## The effective hole mass and effective electron mass of crystals of space group C2/m

Here we collect the effective hole mass and effective electron mass of 17 crystals of space group C2/m. Every value was calculated with LDA, using CP2K 2026.2.

```
crystal     hole mass (mₑ)  electron mass (mₑ)
Pb7Bi4Se13           1.108               0.122
GaIn2Se3             0.230               0.171
As2Se3               0.194               0.188
Ga3Te2Se             0.307               0.206
Ge3SnO8              1.376               0.228
Mg6ZnGeSe8           0.582               0.238
Sc6AlInN8            0.345               0.258
SiGe2SnO8            1.409               0.273
Bi4NClO4             0.798               0.279
Sc5InN6              0.472               0.316
ZrGe3O8              1.530               0.328
Mg2ZnCl6             1.256               0.368
CdSn3O4              1.141               0.501
Pb2OF2               0.677               0.711
ScGaO3               1.926               1.080
V2Zn2O7              2.424               1.290
MgTiO3               2.439               1.512
```

If you sort the crystals by effective electron mass, the effective hole mass generally climbs along with it, if not at every single step. Pb2OF2 goes against this: its effective electron mass is larger than that of SiGe2SnO8 (0.711 mₑ against 0.273 mₑ), yet its effective hole mass is smaller (0.677 mₑ against 1.409 mₑ). Sc6AlInN8 and Pb7Bi4Se13 also go against the trend: Sc6AlInN8 has the larger effective electron mass (0.258 mₑ against 0.122 mₑ), yet its effective hole mass of 0.345 mₑ is smaller than the 1.108 mₑ of Pb7Bi4Se13. No crystal here goes above the effective electron mass of MgTiO3, which is 1.512 mₑ, or below that of Pb7Bi4Se13, which is 0.122 mₑ.